Using CP2K 2026.2 at the PBE level, we computed the band gap and elastic constant C13 of 12 crystals of four elements. The table collects these results. A calculation like this cannot show that a crystal can be made, and some of the crystals listed have so far existed only on paper.

```
crystal     structure  band gap (eV)  C13 (GPa)
BaPd2AsP         P4mm           0.00         37
YTi2NbO8          I-4           2.35        109
TiAlCoAg         P4mm           0.00        108
NaLaTi2O6      P4/mmm           1.87        122
CsTlBrCl         P4mm           2.98          4
AgAuPd6Sn4      P-3m1           0.00         83
Ba2TiTaO6      P4/mmm           0.00         95
GaIn2Sb2N        P3m1           0.00         32
ZnCdHgTe3        P3m1           0.00         24
RbScZnN2        P-4m2           0.76         14
AlB2SbP2         P3m1           0.50         39
BaHfFe2Si2       P4mm           0.00         29
```

The elastic constant C13 is highest for NaLaTi2O6, at 122 GPa, and lowest for CsTlBrCl, at 4 GPa. Knowing the elastic constant C13 of a crystal here tells us little about its band gap. Split the table into the 4 crystals that contain titanium and the rest. The mean elastic constant C13 is 108 GPa in the first group and 33 GPa in the second. YTi2NbO8 (109 GPa) and TiAlCoAg (108 GPa) are close in elastic constant C13, yet they stand well apart in band gap, at 2.35 eV and 0.00 eV.